# A comparison of point defects in crystals that contain silicon by maximum shift of a host atom and outward shift of the neighbours

In the table I have put together the maximum shift of a host atom and outward shift of the neighbours of 10 point defects in crystals that contain silicon. I calculated every value myself in LAMMPS 22 Jul 2025 at the rigid-ion Morse level.

| crystal | crystal structure | defect | max. shift of a host atom (Å) | mean outward shift of neighbours (Å) |
|---|---|---|---|---|
| MgZnSi2O6 | R3 | Zn-on-Mg antisite, cell of 40 atoms | 0.03 | -0.019 |
| SiGeO4 | Cmmm | Si-on-Ge antisite, −2.25% biaxial strain in the (001) plane, cell of 24 atoms | 0.04 | -0.036 |
| Si3GeO8 | Cmmm | Ge-on-Si antisite (site 1 of 2), cell of 24 atoms | 0.05 | 0.037 |
| TiSi3O8 | Cmmm | Ti-on-Si antisite (site 2 of 2), cell of 24 atoms | 0.09 | 0.072 |
| Si2GeO6 | C2 | Si-on-Ge antisite, cell of 36 atoms | 0.13 | -0.104 |
| Si2GeSnO8 | Cmm2 | Sn-on-Si antisite (site 2 of 2), cell of 24 atoms | 0.18 | 0.134 |
| SiGeSn2O8 | Cmm2 | Si-on-Sn antisite (site 2 of 2), cell of 24 atoms | 0.19 | -0.124 |
| TiSi2O6 | C222 | Si-on-Ti antisite, cell of 36 atoms | 0.21 | -0.150 |
| SnSiO4 | Cmmm | Si-on-Sn antisite, +1.5% biaxial strain in the (001) plane, cell of 24 atoms | 0.30 | -0.140 |
| Si2SnO6 | C2 | Si-on-Sn antisite, cell of 36 atoms | 0.45 | -0.296 |

I found the largest outward shift of the neighbours for the Sn-on-Si antisite in Si2GeSnO8, at 0.134 Å, while the smallest belongs to the Si-on-Sn antisite in Si2SnO6, at -0.296 Å. As far as I can see, the maximum shift of a host atom tends to be smaller where the outward shift of the neighbours is larger, with some exceptions. I noticed at least one case that does not fit. With 0.134 Å, the outward shift of the neighbours of the Sn-on-Si antisite in Si2GeSnO8 is larger than the -0.036 Å of the Si-on-Ge antisite in SiGeO4, but the maximum shift of a host atom of the Sn-on-Si antisite in Si2GeSnO8 is larger, at 0.18 Å against 0.04 Å.